Crystals that contain iron: longitudinal speed of sound, Debye temperature and shear modulus

For 19 crystals that contain iron, the longitudinal speed of sound, Debye temperature and shear modulus below were calculated with PET-OMat-S in UPET 0.3.1.

```
crystal	structure	longitudinal speed of sound (km/s)	elastic Debye temperature (K)	shear modulus (GPa)
Fe3Co4Ni2Ge3	P-3m1	4.760	262.3	27.0
Fe3CoPd3	Cm	4.565	307.9	46.0
ZrFePd	Imma	4.866	322.3	51.6
Fe2CoCu	P2/m	4.958	328.0	41.0
Fe4Co3Pt	Cmmm	4.922	341.8	56.0
NbZn2Fe	P4/mmm	4.958	347.8	51.6
Lu2FeCoC2	Pmmm	4.886	356.1	63.8
FeCoPd2	Cmmm	4.801	380.5	75.4
K2FeAgH6	P4/mmm	4.493	393.0	25.5
LiFe3Co3Ge4	R3m	5.472	428.7	69.5
Mn2FeNi5	Pmmm	5.247	430.5	71.4
Ca2LaFeO6	R-3	6.062	449.7	47.1
MnFeNi9Pd	P4mm	5.738	457.9	87.0
FeCoNi2	P-3m1	5.702	460.5	83.2
Fe3SnC	Pm-3m	6.385	536.6	116.4
CaMgFe4O8	R3m	7.460	589.1	68.1
Fe3NiB2	Fmm2	6.976	613.0	112.5
Al5Fe3	P4/mmm	7.586	646.9	104.3
Fe3CoB4	Pm	8.017	749.9	143.7
```

Where the Debye temperature is higher, the longitudinal speed of sound is mostly higher as well. One exception: K2FeAgH6 has a higher Debye temperature than Fe2CoCu (393.0 K against 328.0 K), while its longitudinal speed of sound is lower (4.493 km/s against 4.958 km/s). The longitudinal speed of sound is highest for Fe3CoB4 (8.017 km/s) and lowest for K2FeAgH6 (4.493 km/s).